Calculated effective hole mass, band gap and density for crystals that contain lithium

This table reports calculated effective hole mass, band gap and density for 8 crystals that contain lithium. The calculations used PBEsol in VASP.

| crystal | structure | hole mass (mₑ) | band gap (eV) | density (g/cm³) |
|---|---|---|---|---|
| LiInTe2 | I4/mcm | 0.4 | 0.352 | 5.58 |
| NaLiZn3Te4 | P-43m | 0.2 | 1.264 | 5.02 |
| LiAgS | Pnma | 1.2 | 1.650 | 4.46 |
| NaLiNb2O6 | R3m | 1.6 | 2.510 | 4.20 |
| Li4YNbO6 | C2 | 1.8 | 3.478 | 4.19 |
| KNaLi2Te2 | Pmma | 0.5 | 1.999 | 3.40 |
| Li7AgO4 | R-3m | 2.0 | 2.260 | 2.44 |
| Na3LiS4 | P-6m2 | 0.8 | 1.095 | 2.07 |

With 2.0 mₑ, Li7AgO4 shows the largest effective hole mass of the crystals listed, whereas NaLiZn3Te4 shows the smallest effective hole mass, 0.2 mₑ. For the majority of entries, a larger effective hole mass is accompanied by a larger band gap. The tendency does not hold for LiInTe2 relative to NaLiZn3Te4: with 0.4 mₑ against 0.2 mₑ, LiInTe2 has the larger effective hole mass, but its band gap of 0.352 eV is smaller than that of NaLiZn3Te4, 1.264 eV.